Formation energy and volume per atom calculated for crystals of space group I4/mmm that contain silicon

For 9 crystals of space group I4/mmm that contain silicon, we calculated the formation energy and volume per atom with PBEsol, using the unnamed plane-wave code. The results are collected in the table below.

```
crystal     formation energy (eV/atom)  volume per atom (Å³)
Si2Sn                             0.29                18.861
Co2Si2Ge                         −0.12                13.585
Ti2CdSi                          −0.31                15.893
Co2Ru3Si10                       −0.42                13.828
Co2Pt3Si10                       −0.54                14.458
YCu2Si2                          −0.67                15.253
Ba2SiO4                          −2.80                13.697
Sr2SiO4                          −2.94                11.862
Ca2SiO4                          −3.03                10.513
```

The volume per atom and the formation energy broadly rise together: a larger volume per atom usually goes with a higher formation energy. Compared with Co2Si2Ge, YCu2Si2 has a larger volume per atom (15.253 Å³ versus 13.585 Å³) but a formation energy that is lower (−0.67 eV/atom versus −0.12 eV/atom), contrary to the general tendency. The formation energy rises steadily through the series Ca2SiO4 −3.03 eV/atom, Sr2SiO4 −2.94 eV/atom, Ba2SiO4 −2.80 eV/atom, in which one element moves down its group. Averaged over the 3 crystals that contain oxygen, the formation energy is −2.92 eV/atom. For the remaining crystals, the average is −0.30 eV/atom. The volume per atom hardly distinguishes Co2Ru3Si10 from Ba2SiO4, with 13.828 Å³ and 13.697 Å³. Their formation energies, however, are −0.42 eV/atom and −2.80 eV/atom.